This table gives the minimum direct gaps of 18 crystals that contain molybdenum as calculated with rev-vdW-DF2 in Quantum ESPRESSO 7.5. No calculation enters the mean atomic mass, which follows from the composition given by each formula.

| crystal | structure | minimum direct gap (eV) | mean atomic mass (u) |
|---|---|---|---|
| MoSnO5 | P2_1/m | 2.640 | 42.09 |
| WMoO6 | Pm | 2.299 | 46.97 |
| WMo3O8 | Pmm2 | 1.374 | 49.97 |
| VReMo2S8 | Imm2 | 1.156 | 57.13 |
| Mo2SeS3 | Imm2 | 1.217 | 61.18 |
| Mo2SeS3 | Pm | 1.468 | 61.18 |
| MoSeS | P6_3mc | 1.551 | 68.99 |
| Mo4Se7S | Pm | 1.096 | 80.72 |
| W3MoSe4S4 | Pmm2 | 0.751 | 90.97 |
| WMo3Se8 | Imm2 | 1.175 | 91.95 |
| WMo3Se8 | P-6m2 | 1.309 | 91.95 |
| Mo4Te5SeS2 | Pm | 0.834 | 97.07 |
| WMoSe4 | P-6m2 | 1.289 | 99.28 |
| Mo2Te3S | Imm2 | 0.714 | 101.13 |
| W2Mo2TeSe7 | Pm | 1.192 | 103.33 |
| W3MoTe2Se6 | Pm | 0.990 | 114.71 |
| W3MoTe4Se4 | Cm | 0.994 | 122.81 |
| WMoTe4 | Cc | 0.885 | 131.70 |

Crystals with a larger minimum direct gap tend to have a lower mean atomic mass. W2Mo2TeSe7 and W3MoSe4S4 go against this tendency: W2Mo2TeSe7 has the larger minimum direct gap (1.192 eV against 0.751 eV), yet its mean atomic mass is higher, 103.33 u against 90.97 u. The tendency is broken by WMo3Se8 (P-6m2) and VReMo2S8 as well. Here the larger minimum direct gap belongs to WMo3Se8 (P-6m2), 1.309 eV as opposed to 1.156 eV, whereas the mean atomic mass is higher for WMo3Se8 (P-6m2) (91.95 u) than for VReMo2S8 (57.13 u). Averaged over the 3 crystals that contain oxygen, the minimum direct gap is 2.104 eV, and over the remaining ones it is 1.108 eV. The minimum direct gap spans from 0.714 eV for Mo2Te3S to 2.640 eV for MoSnO5.